## Computed substitution energy, distance to the site's neighbours, maximum atomic spin moment and density of states near the Fermi level for vanadium-doped crystals

Here you'll find 7 vanadium-doped crystals. For each, the substitution energy, distance to the site's neighbours, maximum atomic spin moment and density of states near the Fermi level were calculated with PBE in the unnamed plane-wave code.

| crystal | crystal structure | defect | substitution energy (eV) | mean distance to neighbours (Å) | max. spin moment of an atom (μB) | DOS within 0.4 eV of the Fermi level (states/eV per atom) |
|---|---|---|---|---|---|---|
| Zr2CrB2 | P4/mbm | V-doped, cell of 30 atoms | 0.22 | 2.53 | 0.737 | 0.662 |
| CdSnTe3 | R3m | V-doped, cell of 35 atoms | -0.21 | 2.75 | 1.600 | 0.604 |
| In | hcp | V-doped, cell of 36 atoms | 1.52 | 3.26 | 2.974 | 0.541 |
| TaWSe4 | – | V-doped, sheet, cell of 36 atoms | 0.38 | 2.52 | 0.631 | 0.463 |
| ZrTi3N4 | Cmmm | V-doped, cell of 32 atoms | 1.21 | 2.15 | 0.657 | 0.429 |
| ZrTi2N3 | I4/mmm | V-doped, cell of 30 atoms | 1.53 | 2.19 | 0.697 | 0.425 |
| Si3Ge4Sn2C | Imm2 | V-doped, cell of 30 atoms | 1.76 | 2.44 | 1.582 | 0.231 |

Crystals with a larger distance to the site's neighbours tend to have a larger maximum atomic spin moment as well. Not every pair fits. The distance to the site's neighbours of V-doped TaWSe4 is larger than that of V-doped ZrTi2N3 (2.52 Å against 2.19 Å), and still the maximum atomic spin moment of V-doped TaWSe4 is smaller (0.631 μB against 0.697 μB).

The mean maximum atomic spin moment is 0.697 μB across the 3 crystals that contain zirconium, compared with 1.697 μB across the others. The largest maximum atomic spin moment in the table belongs to V-doped In, at 2.974 μB, and the smallest maximum atomic spin moment belongs to V-doped TaWSe4, at 0.631 μB.

These are neutral defects, with energies given for exchange of atoms with the pure elements.